For 6 point defects in crystals that contain nitrogen, the distance to the site's neighbours, change in volume per atom and gap between filled and empty levels were computed at the r2SCAN0 level with the unnamed plane-wave code. The results are collected in the table.

| crystal | crystal structure | defect | mean distance to neighbours (Å) | change in volume (%) | gap between filled and empty levels (eV) |
|---|---|---|---|---|---|
| CuBC4N4 | P-43m | As-doped, cell of 40 atoms | 1.6272 | 3.6 | 4.886 |
| Y2C3N6 | C2/m | 8.33% As | 1.7909 | 24.5 | 3.949 |
| CuPN2 | I-42d | Cl-doped, cell of 32 atoms | 2.1486 | 6.0 | 2.808 |
| SiGe4SnN8 | I-4 | In-doped, cell of 28 atoms | 2.0882 | 3.2 | 2.616 |
| Mg3BN3 | P6_3/mmc | 16.7% Ge | 1.7441 | 2.1 | 2.356 |
| Mg2PN3 | Cmc2_1 | In-doped, cell of 48 atoms | 2.2950 | 1.8 | 2.008 |

The change in volume per atom ranges from 1.8 % for In-doped Mg2PN3 to 24.5 % for Y2C3N6 with 8.33% As. The change in volume per atom is mostly larger where the gap between filled and empty levels is larger. This tendency is not followed by As-doped CuBC4N4 and Y2C3N6 with 8.33% As. Although As-doped CuBC4N4 has the larger gap between filled and empty levels (4.886 eV against 3.949 eV), its change in volume per atom is smaller (3.6 % against 24.5 %).